# A table of formation energy, mean nearest-neighbour distance and lattice parameter c for crystals of the NiAs type

The formation energy, mean nearest-neighbour distance and lattice parameter c shown for these 16 crystals of the NiAs type are calculated values, obtained with SCAN in VASP.

```
crystal  formation energy (eV/atom)  mean nearest-neighbour distance (Å)  c (Å)
SiC                            0.51                                 2.02  4.703
NbN                           -1.34                                 2.21  5.573
HfN                           -1.95                                 2.25  5.390
ZrN                           -1.96                                 2.29  5.480
RuSi                          -0.41                                 2.41  5.863
CuPt                           0.30                                 2.42  4.697
NbCu                           0.52                                 2.45  4.656
NbS                           -1.00                                 2.53  6.668
CuSn                          -0.02                                 2.59  4.987
SiGe                           0.45                                 2.61  5.847
MgSe                          -1.42                                 2.73  6.387
PtTe                          -0.30                                 2.78  5.518
PdTe                          -0.42                                 2.79  5.657
LiI                           -1.48                                 3.00  6.976
InBi                           0.03                                 3.13  7.696
PbTe                          -0.37                                 3.27  7.902
```

No other crystal in the table reaches the lattice parameter c of PbTe, 7.902 Å, and none falls below that of NbCu, 4.656 Å. A larger lattice parameter c generally goes with a larger mean nearest-neighbour distance here, although individual crystals may not follow it. One pair that goes against it is NbN and NbCu. Although NbN has the larger lattice parameter c, 5.573 Å compared with 4.656 Å, its mean nearest-neighbour distance of 2.21 Å is smaller than the 2.45 Å of NbCu. Those that contain copper, 3 in all, reach a mean lattice parameter c of 4.780 Å, while the remaining crystals average 6.128 Å.